Calculated with LDA (VWN) in FLEUR, the densities of states near the Fermi level of 12 crystals that contain boron are collected in the table below. Relaxation of the structures had been done with r2SCAN in advance. Mean atomic masses in the table follow from the formulas and are not results of the calculations.

```
crystal,DOS within 0.2 eV of the Fermi level (states/eV per atom),mean atomic mass (u)
BSb (R-3m),0.066,66.28
InBP2 (P-4m2),0.068,46.89
In2BSb3 (Imm2),0.076,100.95
HfB2 (P6/mmm),0.101,66.70
InBP2 (P3m1),0.105,46.89
AlB2 (P6/mmm),0.125,16.20
InBSbN (P3m1),0.135,65.35
BSbP2 (P3m1),0.251,48.63
Hf4BC3 (Pm-3m),0.267,95.10
MoB (Cmcm),0.459,53.38
Re3B (Cmcm),0.558,142.36
Cr4BC (I422),0.865,38.47
```

No clear relation between mean atomic mass and density of states near the Fermi level can be seen in this table. Density of states near the Fermi level ranges from 0.066 states/eV per atom for BSb to 0.865 states/eV per atom for Cr4BC.